I ran LDA calculations in SIESTA for 11 crystals that contain silicon and collected their density of states near the Fermi level, density and Fermi velocity in the table below.

```
crystal,structure,DOS within 0.2 eV of the Fermi level (states/eV per atom),density (g/cm³),mean Fermi velocity (×10⁵ m/s)
Ni3Si,Cu3Au type,0.52,8.43,1.553
VCoSi2,P4/mmm,0.83,6.13,2.085
NbVSiC,R3m,0.89,6.12,3.444
TiNbSi2,P4/mmm,0.59,5.12,3.886
TiTaSiC,R3m,0.58,8.57,4.271
Pt2Si,antifluorite,0.57,15.43,5.122
MnSi2,P4/mmm,0.59,4.82,5.210
InSi,zinc blende,0.66,4.43,7.118
SiPb2,fluorite,0.45,8.75,8.030
IrSi2,fluorite,0.32,9.14,8.277
PtSi,rock salt,0.41,12.02,9.359
```

On the whole, the density is lower where the density of states near the Fermi level is higher. One pair that does not fit is VCoSi2 (density of states near the Fermi level 0.83 states/eV per atom, density 6.13 g/cm³) and MnSi2 (density of states near the Fermi level 0.59 states/eV per atom, density 4.82 g/cm³). The density of states near the Fermi level of VCoSi2 is higher, and still its density is higher. Pt2Si has the highest density in the table, 15.43 g/cm³, and InSi has the lowest density, 4.43 g/cm³.